## Calculated Poisson's ratio and band gap of crystals that contain aluminium

Calculations with PBEsol in VASP gave the Poisson's ratio and band gap listed here for 13 crystals that contain aluminium.

| crystal | Poisson's ratio | band gap (eV) |
|---|---|---|
| K2NaAlF6 (Fm-3m) | 0.249 | 7.0 |
| LaAl4 (I4/mmm) | 0.323 | 0.0 |
| AlGaO3 (R3c) | 0.273 | 3.9 |
| Al2GaP3 (I-4m2) | 0.265 | 1.5 |
| AlAgO2 (I-42d) | 0.441 | 0.5 |
| Cr4AlGa (P4/nmm) | 0.280 | 0.0 |
| AlCuSe2 (Pmn2_1) | 0.329 | 0.0 |
| GaAlSb2 (Pmc2_1) | 0.265 | 0.4 |
| Al5GaN6 (P31m) | 0.255 | 3.7 |
| Sc2AlInSi4O14 (C2) | 0.345 | 4.0 |
| Sc2AlN3 (Immm) | 0.211 | 0.4 |
| AlIn2SbAs2 (P3m1) | 0.297 | 0.0 |
| YScAlN3 (P3m1) | 0.248 | 0.2 |

We saw no clear link between the Poisson's ratio and the band gap of these crystals. Taken as a group, the 3 crystals that contain oxygen averaged 0.353 in Poisson's ratio, the remaining ones 0.272.